# Computed volume per atom and band gap of crystals of two elements

The table below lists the volume per atom and band gap of 8 crystals of two elements. All values were calculated with revPBE+D4 in VASP 6.6.1. With revPBE+D4, calculated band gaps tend to come out smaller than measured band gaps.

| crystal | volume per atom (Å³) | band gap (eV) |
|---|---|---|
| BiTe (rock salt) | 32.7 | 0.0 |
| HgSe (zinc blende) | 29.5 | 0.0 |
| InSe (C2/m) | 25.6 | 0.6 |
| CdS (zinc blende) | 25.1 | 1.3 |
| CuI (zinc blende) | 26.4 | 1.4 |
| CeO2 (fluorite) | 13.3 | 1.9 |
| NiO (rock salt) | 9.2 | 2.7 |
| NaCl (CsCl type) | 21.5 | 4.2 |

The band gap and the volume per atom tend to run in opposite directions here. Where the band gap is larger, the volume per atom is mostly smaller. CuI and InSe show an exception. The band gap is larger for CuI (1.4 eV, against 0.6 eV for InSe), yet the volume per atom of CuI is larger: 26.4 Å³ against 25.6 Å³.